### Volume per atom and band gap of crystals of space group R3m that contain phosphorus, calculated values

The table below gives the volume per atom and band gap of 10 crystals of space group R3m that contain phosphorus, as calculated with PBEsol in Quantum ESPRESSO 7.5.

| crystal | volume per atom (Å³) | band gap (eV) |
|---|---|---|
| BaPH | 23.65 | 0.60 |
| Al4As3P | 22.26 | 1.26 |
| AlIn6As2P5 | 25.36 | 0.32 |
| GaSb3As3P | 30.13 | 0.00 |
| Al4Sb3P | 26.80 | 0.28 |
| TlAuP2 | 23.61 | 0.00 |
| In5As4P | 27.62 | 0.00 |
| SnPbPCl | 26.06 | 0.00 |
| Al3InP4 | 21.58 | 1.06 |
| SrPH | 19.94 | 0.60 |

BaPH and TlAuP2 have nearly the same volume per atom (23.65 Å³ and 23.61 Å³) but clearly different values of band gap (0.60 eV and 0.00 eV). The band gap generally decreases as the volume per atom increases. Where the volume per atom is larger, the band gap is for the most part smaller.

An exception is found in Al4Sb3P and TlAuP2. The volume per atom of Al4Sb3P is larger (26.80 Å³ against 23.61 Å³), but its band gap, at 0.28 eV, is larger than that of TlAuP2, at 0.00 eV. Taking separately the 4 crystals that contain aluminium, one obtains a mean band gap of 0.73 eV. The remaining crystals give 0.20 eV.

Band gaps calculated with PBEsol are usually smaller than the measured values.